## A table of density, volume per atom and lattice parameter c for crystals of the CdI2 type

The table below lists the density, volume per atom and lattice parameter c of 7 crystals of the CdI2 type, all calculated with SevenNet-0 in SevenNet.

```
crystal  density (g/cm³)  volume per atom (Å³)  c (Å)
BaGe2                5.4                  28.9  5.229
NiTe2                7.5                  23.2  5.337
Sc2C                 3.1                  18.0  5.650
Nb2B                 7.3                  15.0  5.076
Al2Cu                4.4                  14.6  6.162
Al2Ni                4.5                  13.8  5.934
CoCu2                9.1                  11.3  6.287
```

A larger lattice parameter c and a smaller volume per atom tend to go together in these crystals, even if not every crystal fits the pattern. NiTe2 and Nb2B are an example that does not fit. Although the lattice parameter c of NiTe2 is larger (5.337 Å, versus 5.076 Å for Nb2B), its volume per atom is larger (23.2 Å³, versus 15.0 Å³). Of all the crystals in the table, BaGe2 has the largest volume per atom, at 28.9 Å³, and CoCu2 the smallest volume per atom, at 11.3 Å³.